Crystals of space group P3m1 that contain phosphorus: lattice parameter a and formation energy

The lattice parameter a and formation energy listed here for 10 crystals of space group P3m1 that contain phosphorus are calculated values. We obtained them with PET-OMAD-S+D3(BJ) in UPET. The mean atomic mass in the table is not a result of the calculations. It follows directly from the formula.

```
crystal    mean atomic mass (u)  a (Å)  formation energy (eV/atom)
GaAlP2                    39.66  3.813                       −0.44
Al3As2P                   43.63  3.930                       −0.40
ScGaP2                    44.16  3.905                       −0.57
Zn2PCl                    49.30  3.912                       −0.37
Ga2InP3                   57.86  3.908                       −0.27
GaInP2                    61.62  3.949                       −0.23
AlGaIn4P6                 61.82  4.006                       −0.22
NaPTeSe                   65.13  4.354                        0.00
Ga6As5P                   68.66  3.921                       −0.28
GaInAsP                   72.61  4.023                       −0.20
```

Of the crystals listed, NaPTeSe has the largest lattice parameter a (4.354 Å) and GaAlP2 the smallest (3.813 Å). Across the table, a larger lattice parameter a tends to go with a higher formation energy. Compare Al3As2P with Ga2InP3. Although Al3As2P has the larger lattice parameter a (3.930 Å, against 3.908 Å), its formation energy of −0.40 eV/atom is lower than the −0.27 eV/atom of Ga2InP3.